For 7 films that contain sulfur I calculated the minimum direct gap and surface energy with LDA in VASP. The results are in the table that follows.

```
crystal          crystal structure    film  minimum direct gap (eV)  surface energy (J/m²)
PbS(001)                 rock salt  11.7 Å                      1.0                    0.3
CdHgSeS(11-20)                 R3m   6.3 Å                      1.1                    0.4
Zn5Se2S3(11-20)                R3m   7.6 Å                      2.3                    0.5
MgSnTeS(11-20)                 R3m  10.1 Å                      0.5                    0.5
MgHgS2(11-20)                  R3m   6.1 Å                      1.8                    0.6
BaS(110)                 rock salt   8.9 Å                      2.0                    0.8
Au4S3O3(100)                    C2  17.1 Å                      0.3                    1.3
```

There is no consistent pattern linking surface energy to minimum direct gap among these entries. No crystal in the table exceeds Zn5Se2S3(11-20) in minimum direct gap (2.3 eV), and none falls below Au4S3O3(100) (0.3 eV).